## Band gap and effective electron mass for a set of crystals that contain tellurium

The band gap and effective electron mass in the following table are calculated values. They were obtained with AM05 in SIESTA 5.4.2 for 6 crystals that contain tellurium. For the structure relaxation, r2SCAN was used, which is not the method behind the values shown here. You do not need a calculation for the mean atomic mass: it is determined by the formula alone.

| crystal | structure | band gap (eV) | mean atomic mass (u) | electron mass (mₑ) |
|---|---|---|---|---|
| ZnCd5Te3Se3 | Cm | 0.47 | 103.9 | 0.063 |
| AlInAg2Te4 | I-4 | 0.68 | 108.5 | 0.079 |
| Zn5TeSe4 | I-4m2 | 1.19 | 77.0 | 0.095 |
| Sn2TeS3 | C2 | 1.54 | 76.9 | 0.398 |
| Cs2Te3 | Cmc2_1 | 0.52 | 129.7 | 0.467 |
| LaScB2Te6 | R-3 | 0.80 | 97.1 | 0.709 |

The largest band gap in the table belongs to Sn2TeS3 and the smallest band gap to ZnCd5Te3Se3. In most cases, the crystals whose mean atomic mass is higher are those whose band gap is smaller. AlInAg2Te4 and ZnCd5Te3Se3 go against this tendency. The mean atomic mass is 108.5 u for AlInAg2Te4 and 103.9 u for ZnCd5Te3Se3, so it is higher for AlInAg2Te4, but the band gap of AlInAg2Te4 is larger: 0.68 eV compared with 0.47 eV.